Maximum instantaneous d-shell moment and Sommerfeld coefficient across a set of crystals of two elements

The table below lists the maximum instantaneous d-shell moment and Sommerfeld coefficient of 16 crystals of two elements, which I calculated with PBEsol+DMFT in w2dynamics 1.1.5 on the bands of Quantum ESPRESSO 7.5. All structures had been relaxed with r2SCAN first, and the calculations here were done on those. The calculations assume a paramagnet at 600 K. The mean atomic mass was not a result of the calculations but followed from the formula.

```
crystal	max. instantaneous moment of a d shell (μB)	Sommerfeld coefficient γ (mJ/(K²·mol of atoms))	mean atomic mass (u)
VO2 (Pnma)	1.586	9.218	28
TiB (I4_1/amd)	1.576	1.262	29
NbB (Cmcm)	1.683	0.652	52
CoNi3 (Cu3Au type)	1.799	28.512	59
CoCu3 (Cu3Au type)	1.768	2.803	62
V2Se3 (R-3c)	2.178	5.618	68
Nb2Se5 (C2/m)	1.687	0.208	83
CoTe2 (CdI2 type)	1.327	1.285	105
TiTa (WC type)	1.638	3.909	114
Pd3Sn7 (Im-3m)	0.717	1.159	115
VRe (CsCl type)	1.755	1.413	119
TaRu3 (P6_3/mmc)	1.537	3.571	121
AuPd3 (Cmmm)	0.698	4.673	129
Pt2Mo (I4/mmm)	1.825	1.572	162
Ni2Ir7 (P-31m)	1.071	3.084	163
PdPt3 (Cmmm)	0.757	4.343	173
```

CoNi3 had the largest Sommerfeld coefficient in the table (28.512 mJ/(K²·mol of atoms)), and Nb2Se5 had the smallest Sommerfeld coefficient (0.208 mJ/(K²·mol of atoms)). There was no clear trend between the maximum instantaneous d-shell moment and the Sommerfeld coefficient in this set. For the 3 crystals that contain cobalt, the Sommerfeld coefficient averaged 10.867 mJ/(K²·mol of atoms), compared with 3.129 mJ/(K²·mol of atoms) for the remaining ones.